### Aluminium vacancies: calculated maximum atomic spin moment and gap between filled and empty levels

The table below lists the maximum atomic spin moment and gap between filled and empty levels of 6 aluminium vacancies, which I calculated with PBE+D3(BJ) in CP2K. The structures were not relaxed in these runs, as that had already been done with PBEsol.

| crystal | crystal structure | defect | max. spin moment of an atom (μB) | gap between filled and empty levels (eV) |
|---|---|---|---|---|
| Al3GaO6 | Cm | Al vacancy (site 3 of 3), cell of 29 atoms | 0.661 | 0.03 |
| GaAlP2 | P3m1 | Al vacancy, cell of 35 atoms | 0.436 | 0.00 |
| AlGaO3 | R32 | Al vacancy, cell of 39 atoms | 0.436 | 0.00 |
| LiAlS2 | R3m | Al vacancy, cell of 27 atoms | 0.448 | 0.57 |
| AlGa3O6 | R3 | Al vacancy, cell of 39 atoms | 0.420 | 0.00 |
| LiAlO2 | P4_12_12 | Al vacancy, cell of 31 atoms | 0.697 | 0.46 |

There was a general tendency for a larger gap between filled and empty levels to go with a larger maximum atomic spin moment. One exception was the Al vacancy in LiAlS2: its gap between filled and empty levels was larger than that of the Al vacancy in Al3GaO6 (0.57 eV against 0.03 eV), yet its maximum atomic spin moment was smaller (0.448 μB against 0.661 μB).